Crystals that contain barium: minimum direct gap, effective hole mass and mean nearest-neighbour distance

The following table gathers 13 crystals that contain barium. For each of them, the minimum direct gap, effective hole mass and mean nearest-neighbour distance were obtained by calculation with r2SCAN in VASP 6.6.1.

| crystal | structure | minimum direct gap (eV) | hole mass (mₑ) | mean nearest-neighbour distance (Å) |
|---|---|---|---|---|
| Ba2AuP | Heusler | 1.1 | 0.266 | 3.41 |
| BaAg2SnS4 | I222 | 1.3 | 0.462 | 2.53 |
| Ba5TeSe4 | I4/m | 2.3 | 0.518 | 3.30 |
| BaMgGe | half-Heusler | 0.8 | 0.618 | 3.18 |
| BaHgGeSe4 | Ama2 | 1.6 | 0.776 | 2.53 |
| BaPtS3 | P6_3/mmc | 1.2 | 0.790 | 2.59 |
| BaZrTi2O7 | Imma | 2.9 | 0.803 | 2.02 |
| BaTiTe3 | P3m1 | 0.5 | 0.812 | 2.97 |
| Ba3Ta2SnO9 | P6_3/mmc | 2.6 | 0.927 | 2.17 |
| Ba2AuN | R3m | 1.1 | 1.202 | 2.93 |
| Ba3SrTi2O8 | Amm2 | 2.4 | 1.508 | 2.18 |
| Ba3CaNb2O9 | P6_3/mmc | 3.7 | 2.698 | 2.16 |
| Ba2SrTeO6 | R-3 | 4.4 | 3.672 | 2.15 |

The largest effective hole mass in the table belongs to Ba2SrTeO6 (3.672 mₑ), the smallest to Ba2AuP (0.266 mₑ). A larger effective hole mass mostly goes together with a smaller mean nearest-neighbour distance in this table, although some crystals depart from this. Exceptions exist, and Ba3SrTi2O8 and BaZrTi2O7 provide one. Although Ba3SrTi2O8 has the larger effective hole mass of the two, 1.508 mₑ against 0.803 mₑ, its mean nearest-neighbour distance of 2.18 Å is larger than that of BaZrTi2O7, 2.02 Å. If we separate the 5 crystals that contain oxygen from the rest, the mean effective hole mass is 1.922 mₑ in the first group and 0.680 mₑ in the second.